Calculated refractive index, Debye temperature and static permittivity of crystals of four elements

The following table lists 10 crystals of four elements together with their refractive index, Debye temperature and static permittivity, values that were obtained from PBEsol calculations carried out in the unnamed code. The mean atomic mass listed in the table is not a result of the calculations but follows directly from the chemical formula.

| crystal | mean atomic mass (u) | long-wavelength refractive index | elastic Debye temperature (K) | static relative permittivity |
|---|---|---|---|---|
| MgBe4CdTe6 (P3) | 78.2 | 2.7 | 249.6 | 9.2 |
| LiGaSnS4 (I-4) | 46.2 | 2.4 | 250.3 | 8.7 |
| LiAl2AgSe4 (I-4) | 60.6 | 2.5 | 238.2 | 8.4 |
| Ti3GeN4O2 (P1) | 30.4 | 2.3 | 413.0 | 10.8 |
| ZrHf2Si3N8 (P1) | 46.0 | 2.6 | 488.5 | 20.1 |
| AlGaInN3 (Cc) | 42.3 | 2.5 | 569.7 | 10.9 |
| MgZn4S4O (Imm2) | 43.0 | 2.4 | 365.0 | 9.1 |
| Ca2SiGeN4 (I-4) | 29.6 | 2.3 | 583.0 | 15.2 |
| LaY2Cu3O6 (C2/m) | 50.3 | 2.2 | 330.9 | 11.9 |
| Mg2Cd2SeS3 (Cm) | 56.1 | 2.3 | 240.5 | 8.2 |

On the whole, crystals with a higher mean atomic mass tend to have a lower Debye temperature, although the tendency is not without exceptions. The comparison between MgBe4CdTe6 and LiAl2AgSe4 does not fit this picture. The mean atomic mass of MgBe4CdTe6 is 78.2 u, higher than the 60.6 u of LiAl2AgSe4, but the Debye temperature of MgBe4CdTe6 is higher, at 249.6 K compared with 238.2 K.

Averaging the Debye temperature separately gives 513.5 K for the 4 crystals that contain nitrogen and 279.1 K for the rest of the table. Within this set, Ca2SiGeN4 has the highest Debye temperature, at 583.0 K, whereas LiAl2AgSe4 has the lowest Debye temperature, at 238.2 K. LiGaSnS4 and ZrHf2Si3N8 share almost the same mean atomic mass (46.2 u as against 46.0 u), and yet the Debye temperature of LiGaSnS4, 250.3 K, stands clearly apart from the 488.5 K of ZrHf2Si3N8.